## Calculated formation energy, band gap and effective electron mass of crystals of space group I-4m2 that contain sulfur

The table below lists the formation energy, band gap and effective electron mass of 7 crystals of space group I-4m2 that contain sulfur, as calculated with PBEsol in VASP 6.6.1.

```
crystal    formation energy (eV/atom)  band gap (eV)  electron mass (mₑ)
Cd3Se2S                        -0.575          0.607                 0.1
ZnCd4TeS4                      -0.570          0.373                 0.1
Cd5S4O                         -0.673          0.649                 0.1
Mg5Se2S3                       -1.328          2.769                 0.2
CaLiAgS2                       -0.685          0.668                 0.2
MnCd2S3                        -0.582          0.966                 0.3
Hg2PbSeS2                      -0.199          0.475                 0.3
```

As a rule, though not without exceptions, the crystals with the higher formation energy are those with the smaller band gap. The tendency is not followed by MnCd2S3 and Cd5S4O. Here MnCd2S3 has the higher formation energy, -0.582 eV/atom compared with -0.673 eV/atom, while its band gap of 0.966 eV is larger than the value of 0.649 eV for Cd5S4O. The formation energy ranges from -1.328 eV/atom for Mg5Se2S3 to -0.199 eV/atom for Hg2PbSeS2.

As is usual for PBEsol, the calculated band gaps tend to be smaller than measured values.